Calculated density, effective hole mass, minimum direct gap and mean nearest-neighbour distance of crystals of two elements

In this table, 13 crystals of two elements appear with their density, effective hole mass, minimum direct gap and mean nearest-neighbour distance. None of the numbers were measured. All were calculated with rev-vdW-DF2 in Quantum ESPRESSO.

| crystal | structure | density (g/cm³) | hole mass (mₑ) | minimum direct gap (eV) | mean nearest-neighbour distance (Å) |
|---|---|---|---|---|---|
| AlTe | C2/m | 4.09 | 0.5 | 1.6 | 2.6188 |
| SiS2 | CdI2 type | 2.79 | 0.5 | 1.9 | 2.3207 |
| AsS | C2/c | 3.58 | 0.7 | 1.5 | 2.2749 |
| HgBr | I4/mmm | 7.57 | 0.7 | 2.4 | 2.6033 |
| ZrS2 | P6_3mc | 3.77 | 0.8 | 1.5 | 2.5676 |
| Li2S | rutile | 1.40 | 0.8 | 2.7 | 2.3521 |
| BN | R3m | 2.32 | 0.9 | 4.7 | 1.4502 |
| Na2S | rutile | 1.57 | 1.0 | 1.8 | 2.7013 |
| HgCl | I4/mmm | 7.06 | 1.2 | 2.9 | 2.4630 |
| MoO3 | Pnma | 4.65 | 1.7 | 2.6 | 1.7694 |
| BrF3 | Cmc2_1 | 3.49 | 1.9 | 2.2 | 1.8854 |
| BeCl2 | Ibam | 2.02 | 2.9 | 6.6 | 2.0357 |
| CO2 | Pnma | 1.67 | 3.9 | 6.5 | 1.1723 |

Crystals with a larger minimum direct gap mostly have a larger effective hole mass as well, though the rule does not hold for every pair. One exception is BN: its minimum direct gap is larger than that of BrF3 (4.7 eV against 2.2 eV), yet its effective hole mass is smaller, at 0.9 mₑ against 1.9 mₑ. In the comparison of SiS2 with ZrS2, the tendency breaks down as well. The minimum direct gap is larger for SiS2 (1.9 eV) than for ZrS2 (1.5 eV), but the effective hole mass of SiS2, 0.5 mₑ, is smaller than the 0.8 mₑ found for ZrS2.